### Films with (11-20) faces: mean nearest-neighbour distance, density of states near the Fermi level and surface energy

For 11 films with (11-20) faces, the table gives the mean nearest-neighbour distance, density of states near the Fermi level and surface energy as calculated with PBE in Quantum ESPRESSO.

<table>
<tr><th>crystal</th><th>crystal structure</th><th>film</th><th>mean nearest-neighbour distance (Å)</th><th>DOS within 0.2 eV of the Fermi level (states/eV per atom)</th><th>surface energy (J/m²)</th></tr>
<tr><td>VB2(11-20)</td><td>P6/mmm</td><td>7.5 Å</td><td>1.8964</td><td>0.354</td><td>3.1</td></tr>
<tr><td>TiNbCN(11-20)</td><td>R3m</td><td>4.6 Å</td><td>2.0893</td><td>0.491</td><td>2.9</td></tr>
<tr><td>FeNi(11-20)</td><td>R-3m</td><td>7.5 Å</td><td>2.4311</td><td>1.104</td><td>2.2</td></tr>
<tr><td>CuPt(11-20)</td><td>R-3m</td><td>4.1 Å</td><td>2.5934</td><td>1.298</td><td>1.9</td></tr>
<tr><td>TiAs(11-20)</td><td>P6_3/mmc</td><td>5.5 Å</td><td>2.4680</td><td>0.682</td><td>1.4</td></tr>
<tr><td>TaWN2(11-20)</td><td>P3m1</td><td>9.2 Å</td><td>1.9999</td><td>0.440</td><td>1.1</td></tr>
<tr><td>CoNiAs2(11-20)</td><td>P-3m1</td><td>7.2 Å</td><td>2.3289</td><td>0.612</td><td>1.0</td></tr>
<tr><td>Al3Cu(11-20)</td><td>R-3m</td><td>8.5 Å</td><td>2.5940</td><td>0.332</td><td>1.0</td></tr>
<tr><td>LuSi2(11-20)</td><td>P6/mmm</td><td>4.1 Å</td><td>2.6202</td><td>0.766</td><td>0.9</td></tr>
<tr><td>Ti2BrN(11-20)</td><td>P-6m2</td><td>4.6 Å</td><td>2.1793</td><td>0.908</td><td>0.6</td></tr>
<tr><td>Li2F(11-20)</td><td>CdI2 type</td><td>7.2 Å</td><td>1.8996</td><td>0.199</td><td>0.4</td></tr>
</table>

Of all entries, VB2(11-20) has the highest surface energy (3.1 J/m²) and Li2F(11-20) the lowest surface energy (0.4 J/m²). There is no clear link between surface energy and mean nearest-neighbour distance here.